For 11 crystals that contain germanium, we calculated the densities of states near the Fermi level with r2SCAN+rVV10, using VASP. The results are collected in the following table. The structures used here come from an earlier relaxation with r2SCAN. Keep in mind that the mean atomic mass comes from the chemical formula, not from the calculations.

\begin{tabular}{lrrr}
\hline
crystal & structure & DOS within 0.2 eV of the Fermi level (states/eV per atom) & mean atomic mass (u) \\
\hline
GePb4C3 & Amm2 & 0.166 & 117 \\
TaGe2 & P6\_222 & 0.354 & 109 \\
Zn2Ge2Pb & I4/mmm & 0.265 & 97 \\
SrAg2Ge2 & I4/mmm & 0.292 & 90 \\
VPdGe & P4/nmm & 0.906 & 77 \\
Cu2Ge & P4/nmm & 0.330 & 67 \\
HfTi3Si2Ge2 & Pm & 0.280 & 65 \\
NaZn2Ge2 & I4/mmm & 0.185 & 60 \\
Ti3MoSi3Ge & Pmm2 & 0.495 & 50 \\
CdCuSiGeO6 & R3 & 0.315 & 37 \\
Si5Ge2C3 & I-4m2 & 0.170 & 32 \\
\hline
\end{tabular}

The density of states near the Fermi level is highest for VPdGe (0.906 states/eV per atom) and lowest for GePb4C3 (0.166 states/eV per atom). In this table, the density of states near the Fermi level and the mean atomic mass show no clear relation.